**Calculated electron affinity, band gap and ionisation energy for films that contain bromine**

Calculated electron affinity, band gap and ionisation energy of 8 films that contain bromine. Method PBEsol, program GPAW. Before these calculations, all structures were relaxed with PBE.

```
crystal          crystal structure                     film  electron affinity (eV)  band gap (eV)  ionisation energy (eV)
Li4BrCl3(10-10)                  –  14 Å, Br at the surface                    2.11            4.7                     6.8
Cd2AsBr(11-20)                P3m1                    6.7 Å                    4.21            1.1                     5.3
CsKBr2(11-20)                 R-3m                    9.9 Å                    1.69            3.8                     5.5
CuAgBr2(11-20)                P3m1                    8.3 Å                    4.09            1.2                     5.3
Rb2SnBr6(111)                Fm-3m                   12.7 Å                    4.87            1.4                     6.3
Li2BrCl(110)                P4/mmm                    5.3 Å                    1.21            5.6                     6.8
ZnHgBiBr(11-20)               P3m1                    7.0 Å                    4.09            0.7                     4.7
Ca2BrF3(111)                     –  13 Å, Br at the surface                    3.37            4.2                     7.5
```

Li2BrCl(110) has the largest band gap (5.6 eV), and ZnHgBiBr(11-20) has the smallest band gap (0.7 eV). On the whole, the larger the band gap, the higher the ionisation energy. Against the trend, Li2BrCl(110) has a larger band gap than Ca2BrF3(111), 5.6 eV against 4.2 eV, while its ionisation energy of 6.8 eV is lower than the 7.5 eV of Ca2BrF3(111).